## Effective hole mass, formation energy, effective electron mass and band gap for a set of crystals of space group P3m1 that contain sulfur

Quantum ESPRESSO calculations with PBEsol gave the effective hole mass, formation energy, effective electron mass and band gap of the 6 crystals of space group P3m1 that contain sulfur in the table.

\begin{tabular}{lrrrr}
\hline
crystal & hole mass (mₑ) & formation energy (eV/atom) & electron mass (mₑ) & band gap (eV) \\
\hline
BaZrS3 & 0.91 & -1.6703 & 0.78 & 1.24 \\
BaTiS3 & 0.95 & -1.4248 & 0.81 & 0.75 \\
Zn6SeS5 & 0.40 & -0.7906 & 0.16 & 1.55 \\
ZnPb3Se2S2 & 0.56 & -0.3924 & 0.48 & 0.80 \\
ZnSiCS & 0.56 & -0.1976 & 0.36 & 1.28 \\
InBiS2 & 0.55 & -0.1406 & 0.95 & 0.96 \\
\hline
\end{tabular}

On the whole, the effective electron mass is smaller for crystals whose band gap is larger. The tendency fails for BaZrS3 compared with ZnPb3Se2S2. Its band gap is larger (1.24 eV against 0.80 eV), but its effective electron mass is larger (0.78 mₑ against 0.48 mₑ). Of all entries, Zn6SeS5 reaches the largest band gap, 1.55 eV, while BaTiS3 has the smallest band gap, 0.75 eV.

As a rule, PBEsol underestimates band gaps compared with measurement.